Mean nearest-neighbour distances for a set of crystals that contain copper

We calculate the mean nearest-neighbour distances of 7 crystals that contain copper. We use PET-OMat-S and run the calculations in UPET. The table below shows the results. The column of mean atomic mass needs no calculation. The formula determines it.

```
crystal    structure  mean atomic mass (u)  mean nearest-neighbour distance (Å)
CuPt2         I4/mmm                   151                               2.6713
Cu3Ag3Pt        Cmcm                   101                               2.6572
Y3Cu2         P6_3/m                    79                               2.7955
MgCu4Sn        F-43m                    66                               2.6361
Al4Ni11Cu      Pm-3m                    51                               2.4467
In2CuO4       I4/mmm                    51                               2.0842
Al3NiCu         P3m1                    41                               2.4385
```

- The mean nearest-neighbour distance of Y3Cu2 is 2.7955 Å. This is the largest value here. The smallest value belongs to In2CuO4, at 2.0842 Å.
- The table shows a trend. The mean atomic mass is usually higher in crystals whose mean nearest-neighbour distance is larger.
- An exception is Y3Cu2 against CuPt2. Its mean nearest-neighbour distance is larger (2.7955 Å against 2.6713 Å), yet its mean atomic mass is lower (79 u against 151 u).
- CuPt2 and Cu3Ag3Pt have nearly the same mean nearest-neighbour distance, 2.6713 Å and 2.6572 Å. Their mean atomic mass differs clearly: 151 u against 101 u.